The table below lists the change in volume per atom and distance to the site's neighbours of 11 point defects in crystals that contain tellurium, which we calculate with r2SCAN+D3(BJ) in the unnamed code.

```
crystal,crystal structure,defect,change in volume (%),mean distance to neighbours (Å)
ZrHfTe2Se2,P2/m,"S-doped, cell of 24 atoms",-1.223,2.541
HfTe2,CdI2 type,"Zr-doped, cell of 27 atoms",-0.010,2.902
NbWTeSe3,P3m1,"P-doped, cell of 24 atoms",-0.176,2.416
Ga3InTeSe3,P3m1,8.33% Bi,1.587,2.678
BeTe,zinc blende,6.25% S,-2.536,2.174
ZrGeTe4,Cmc2_1,"Bi-doped, cell of 36 atoms",-0.538,3.020
MgHg3Te4,I-42m,"Cd-doped, cell of 32 atoms",-0.040,2.821
Bi2Te3,R-3m,"Ge-doped, cell of 35 atoms",-1.944,3.074
Pt4Te7S,P3m1,"Bi-doped, cell of 36 atoms",0.288,2.758
As2Te3,C2/m,8.33% Bi,-2.593,2.965
Bi3Te2S,P-3m1,6.25% Se,-0.707,3.154
```

Of all crystals in the table, Bi3Te2S with 6.25% Se has the largest distance to the site's neighbours (3.154 Å) and BeTe with 6.25% S the smallest (2.174 Å). Sorting by distance to the site's neighbours does not bring the change in volume per atom values into any clear order. On average, the distance to the site's neighbours comes to 2.545 Å for the 3 crystals that contain selenium and to 2.858 Å for the rest.